### Crystals that contain molybdenum and their calculated mean nearest-neighbour distance and density

Calculated values of the mean nearest-neighbour distance and density for 16 crystals that contain molybdenum are summarized below. The calculations used r2SCAN as implemented in VASP 6.6.1. The mean atomic mass is given for reference and follows from the formula, not from the calculations.

| crystal | structure | mean atomic mass (u) | mean nearest-neighbour distance (Å) | density (g/cm³) |
|---|---|---|---|---|
| Ta2WMo2 | Fmmm | 148 | 2.7294 | 14.748 |
| W3Mo5N8 | P-3m1 | 71 | 2.1581 | 11.753 |
| Y5Mo2O12 | C2/m | 44 | 2.1099 | 5.492 |
| V3MoSe8 | C2/m | 73 | 2.5066 | 6.099 |
| NbMoSiC | Pmn2_1 | 57 | 2.2838 | 7.201 |
| Pt2WMo | Pm | 167 | 2.7398 | 18.128 |
| WMoC2 | R-3m | 76 | 2.1786 | 12.098 |
| V4MoSi3 | I4/mcm | 48 | 2.4420 | 6.013 |
| Ru3Mo | P-6m2 | 100 | 2.6646 | 11.801 |
| Nb2CrMoN2 | P2_1/m | 60 | 2.1200 | 8.505 |
| Nb3MoO6 | R3 | 47 | 2.0914 | 6.911 |
| W4Mo3N7 | P3m1 | 80 | 2.1717 | 13.023 |
| AgPt2IrMo4 | Pmm2 | 134 | 2.7404 | 14.596 |
| Mo2Si | P-31m | 73 | 2.4101 | 6.913 |
| TiTa2MoSi4 | Pmm2 | 77 | 2.5896 | 8.364 |
| TaMoC2 | Imm2 | 75 | 2.1968 | 11.407 |

The mean nearest-neighbour distance ranges from 2.0914 Å for Nb3MoO6 to 2.7404 Å for AgPt2IrMo4. As a rule, though not without exceptions, the crystals with the larger mean nearest-neighbour distances also show the higher mean atomic masses. Compared with W4Mo3N7, V4MoSi3 has a larger mean nearest-neighbour distance (2.4420 Å versus 2.1717 Å) but a mean atomic mass that is lower (48 u versus 80 u), contrary to the general tendency.